For each of 12 crystals that contain tellurium, the table gives the formation energy and mean nearest-neighbour distance, computed with PBEsol using the Quantum ESPRESSO 7.5 code. Calculations of this type do not settle whether every crystal listed here can be made, and some of them are purely hypothetical.

| crystal | structure | formation energy (eV/atom) | mean nearest-neighbour distance (Å) |
|---|---|---|---|
| CuGeTe2 | P4/mmm | 0.0319 | 2.798 |
| Hg2TeS | P4/mmm | 0.0008 | 2.873 |
| ZnCdCu4Ge2Te8 | C2 | -0.1061 | 2.573 |
| CdHg7Te2S6 | P3m1 | -0.1885 | 2.573 |
| Ge2Pb3Te5 | R-3m | -0.2433 | 3.069 |
| Cd2HgTe2Se | P3m1 | -0.3305 | 2.729 |
| CdPb3Te4 | C2/m | -0.3343 | 3.098 |
| Na2Zn3Te4 | P-43m | -0.3943 | 2.765 |
| Ba2NbSbTe6 | P-3m1 | -0.6878 | 3.025 |
| Mg3CdTe3Se | P4/mmm | -0.7327 | 2.916 |
| Mg4Te3Se | P-4m2 | -0.9071 | 2.713 |
| La4Te2S3O | C222 | -2.0616 | 2.756 |

Plotting the mean nearest-neighbour distance against the formation energy for these crystals would give a scatter with no clear trend.